Crystals that contain cobalt: degree of spin polarisation near the Fermi level, density of states near the Fermi level and Fermi velocity

The table holds calculated degree of spin polarisation near the Fermi level, density of states near the Fermi level and Fermi velocity. It covers 8 crystals that contain cobalt. The calculations used LDA in GPAW. Before these calculations, the structures were relaxed with r2SCAN.

| crystal | structure | degree of spin polarisation (%) | DOS within 0.2 eV of the Fermi level (states/eV per atom) | mean Fermi velocity (×10⁵ m/s) |
|---|---|---|---|---|
| NbCo | WC type | 9.9 | 1.43 | 2.988 |
| TaCo | WC type | 14.1 | 1.58 | 2.631 |
| Co2ReGe | Heusler | 33.8 | 1.97 | 1.627 |
| CoCu2Sn | Heusler | 42.3 | 0.84 | 3.671 |
| MgCoPI | Pmm2 | 49.8 | 0.79 | 2.260 |
| CoCu | NiAs type | 64.5 | 1.05 | 3.067 |
| CoNi | NiAs type | 69.1 | 1.05 | 3.161 |
| MnCo2Ge | Heusler | 84.5 | 0.35 | 4.670 |

MnCo2Ge has the highest degree of spin polarisation near the Fermi level in the table, 84.5 %. NbCo has the lowest degree of spin polarisation near the Fermi level, 9.9 %. There is a negative tendency. Where the degree of spin polarisation near the Fermi level is higher, the density of states near the Fermi level is mostly lower. An exception: Co2ReGe has a higher degree of spin polarisation near the Fermi level than NbCo (33.8 % against 9.9 %). Its density of states near the Fermi level is higher all the same (1.97 states/eV per atom against 1.43 states/eV per atom).